Here are 16 crystals of space group Pm with their formation energies. The values come from PBEsol calculations run in the unnamed plane-wave code. The mean atomic mass is simply taken from each formula and isn't part of the calculated results.

\begin{tabular}{lrr}
\hline
crystal & mean atomic mass (u) & formation energy (eV/atom) \\
\hline
Sn2Pb6Te3Se5 & 141 & -0.4408 \\
Cu2Ag10Sn3Sb & 105 & -0.0019 \\
PdPtSiGe & 101 & -0.6064 \\
Ga2Pd3PtGe2 & 100 & -0.5858 \\
SiGe2Sn & 73 & 0.0668 \\
Ag6WGeS8 & 73 & -0.2440 \\
Ni5Pt2IrSi8 & 69 & -0.6461 \\
Hf3Nb2Cr3N8 & 62 & -1.1818 \\
Ni3MoSi2Ge2 & 59 & -0.3256 \\
GaIn3N4 & 59 & -0.1094 \\
Si5Ge6Sn & 58 & 0.0438 \\
Al4Ga3In & 54 & 0.0682 \\
TiNiPd2Si4 & 54 & -0.5299 \\
Ti3Al2Ni3 & 47 & -0.4247 \\
Al5In3N8 & 37 & -0.8403 \\
HfSi4CN8 & 30 & -0.7237 \\
\hline
\end{tabular}

The formation energy runs from -1.1818 eV/atom for Hf3Nb2Cr3N8 up to 0.0682 eV/atom for Al4Ga3In. Within this table, knowing the mean atomic mass doesn't help much in guessing the formation energy. For the 4 crystals that contain tin, the formation energy averages -0.0830 eV/atom. The others average -0.5125 eV/atom. Whether all of these crystals can be made is not something these calculations show. A few exist only on paper.